**The minimum direct gap, formation energy, minimum optical phonon frequency and mean nearest-neighbour distance of crystals that contain potassium**

The following table lists 6 crystals that contain potassium together with their minimum direct gap, formation energy, minimum optical phonon frequency and mean nearest-neighbour distance, values that were obtained from PBE+D3(BJ) calculations carried out in CP2K.

<table>
<tr><th>crystal</th><th>minimum direct gap (eV)</th><th>formation energy (eV/atom)</th><th>min. optical phonon at Γ (cm⁻¹)</th><th>mean nearest-neighbour distance (Å)</th></tr>
<tr><td>K8SeO3 (Pm-3m)</td><td>1.6</td><td>-1.077</td><td>-42</td><td>2.87</td></tr>
<tr><td>K8Te3Se (Pm-3m)</td><td>2.2</td><td>-1.044</td><td>57</td><td>3.40</td></tr>
<tr><td>KBiO2 (R-3m)</td><td>1.7</td><td>-1.374</td><td>61</td><td>2.54</td></tr>
<tr><td>K8SeS3 (Pm-3m)</td><td>2.4</td><td>-1.163</td><td>74</td><td>3.20</td></tr>
<tr><td>KBiO3 (R-3c)</td><td>0.2</td><td>-1.125</td><td>76</td><td>2.26</td></tr>
<tr><td>K2BaS2 (P-3m1)</td><td>2.8</td><td>-1.594</td><td>84</td><td>3.10</td></tr>
</table>

The highest minimum optical phonon frequency in the table is found for K2BaS2, namely 84 cm⁻¹, and the lowest for K8SeO3, namely -42 cm⁻¹. As a rough tendency, rather than a strict rule, the minimum optical phonon frequency is lower for those crystals whose formation energy is higher. An exception can be seen in KBiO3 compared with KBiO2, since KBiO3 has a higher formation energy (-1.125 eV/atom as opposed to -1.374 eV/atom) but a higher minimum optical phonon frequency (76 cm⁻¹ as opposed to 61 cm⁻¹). Averaging the minimum optical phonon frequency separately gives 30 cm⁻¹ for the 3 crystals that contain selenium and 74 cm⁻¹ for the rest of the table.

It should be borne in mind that the negative phonon frequencies in the table are imaginary frequencies, and that each of them indicates that the structure, as given, is not a stable one.